## Computed values of bulk modulus, Poisson's ratio, mean nearest-neighbour distance and Debye temperature across crystals that contain cadmium

This section reports calculated bulk modulus, Poisson's ratio, mean nearest-neighbour distance and Debye temperature for 11 crystals that contain cadmium. All values were obtained with MACE-MPA-0 as implemented in MACE.

```
crystal	structure	bulk modulus (GPa)	Poisson's ratio	mean nearest-neighbour distance (Å)	elastic Debye temperature (K)
CdCoO2	P4/mmm	163.07	0.3100	2.2930	462.6
MgCdO2	Pm	94.24	0.3583	2.0444	339.7
Mg2Zn3CdS6	P31m	61.10	0.3272	2.3937	313.3
Ca2ZnCdO4	P-42m	79.86	0.3768	2.1251	302.9
GaCd4AgO6	P2/m	93.55	0.3851	2.2317	249.1
Mg2CdSe2S	Imm2	47.50	0.3442	2.5306	238.6
AlCd2Pd	Pm	55.58	0.3358	2.6864	203.2
CdHg4S5	I-4m2	48.93	0.3611	2.5919	168.2
CdPb3Se4	C2/m	44.67	0.3212	2.9784	168.1
Cd3As2	Ia-3	43.53	0.3741	2.6913	158.3
CaCdAsI	Pmm2	23.80	0.4078	2.7701	110.5
```

There is a general tendency for the mean nearest-neighbour distance to be smaller in crystals with a higher bulk modulus. The tendency does not hold for CdCoO2 and Ca2ZnCdO4: with 163.07 GPa the bulk modulus of CdCoO2 is higher than the 79.86 GPa of Ca2ZnCdO4, while the mean nearest-neighbour distance of CdCoO2, 2.2930 Å, is larger than that of Ca2ZnCdO4, 2.1251 Å. Of the crystals in the table, CdPb3Se4 has the largest mean nearest-neighbour distance at 2.9784 Å, and MgCdO2 the smallest at 2.0444 Å.